This page collects calculated values of surface energy, density of states near the Fermi level and work function for 8 films with (11-20) faces that contain silicon. All calculations were carried out in GPAW with LDA.

| crystal | crystal structure | film | surface energy (J/m²) | DOS within 0.2 eV of the Fermi level (states/eV per atom) | work function (eV) |
|---|---|---|---|---|---|
| CoNiSi4(11-20) | R-3m | 7.5 Å | 1.861 | 0.382 | 5.21 |
| Si2Ge5C(11-20) | P3m1 | 5.6 Å | 0.908 | 0.304 | 4.90 |
| Si3Ge2C(11-20) | P3m1 | 5.4 Å | 0.909 | 0.412 | 5.03 |
| Ni2PdPtSi2(11-20) | P3m1 | 3.9 Å | 1.819 | 0.682 | 4.92 |
| BaSi2(11-20) | P6/mmm | 8.1 Å | 0.587 | 0.300 | 3.41 |
| SrCuAgSi(11-20) | R3m | 6.3 Å | 1.035 | 0.471 | 2.79 |
| MoSiC2(11-20) | P6_3mc | 7.7 Å | 2.252 | 0.528 | 4.87 |
| Si2GeC(11-20) | P3m1 | 5.1 Å | 0.817 | 0.264 | 4.94 |

- In general, the density of states near the Fermi level rises with the surface energy, though not in every case.
- CoNiSi4(11-20) and SrCuAgSi(11-20) run counter to this tendency. CoNiSi4(11-20) has the higher surface energy of the two, 1.861 J/m² against 1.035 J/m², but a lower density of states near the Fermi level, 0.382 states/eV per atom against 0.471 states/eV per atom.
- Averaged over the 3 crystals that contain germanium, the density of states near the Fermi level is 0.327 states/eV per atom. The remaining crystals average 0.473 states/eV per atom.
- The highest density of states near the Fermi level in the table belongs to Ni2PdPtSi2(11-20) (0.682 states/eV per atom), and the lowest to Si2GeC(11-20) (0.264 states/eV per atom).